**Density, formation energy and lattice parameter a of crystals of space group P6/mmm that contain copper**

Calculated with PET-MAD-S 1.6 in UPET, the density, formation energy and lattice parameter a of 9 crystals of space group P6/mmm that contain copper are summarized in the following table.

```
crystal    density (g/cm³)  formation energy (eV/atom)  a (Å)
Cu3W4                15.76                        0.32   4.78
Ta4Cu3               14.29                        0.02   4.90
ThCu2                10.10                       -0.17   4.30
Nb4Cu3                8.72                        0.03   4.93
LaCu5                 8.31                       -0.16   5.11
LaCu2                 7.22                       -0.20   4.31
CaCu5                 6.72                       -0.12   5.05
CaZn3Cu2              6.28                       -0.27   5.22
Li4CuAsF3             3.24                       -1.81   5.17
```

Crystals with a larger lattice parameter a tend to have a lower density. For Cu3W4 and ThCu2, the trend does not hold: the lattice parameter a is 4.78 Å for Cu3W4 and 4.30 Å for ThCu2, whereas the density is 15.76 g/cm³ and 10.10 g/cm³, respectively, so the density of Cu3W4 is higher. Nor does the tendency hold for Ta4Cu3 and LaCu2. Here the lattice parameter a of Ta4Cu3, 4.90 Å, is larger than the 4.31 Å of LaCu2, but the corresponding density values are 14.29 g/cm³ and 7.22 g/cm³, so the density of Ta4Cu3 is higher.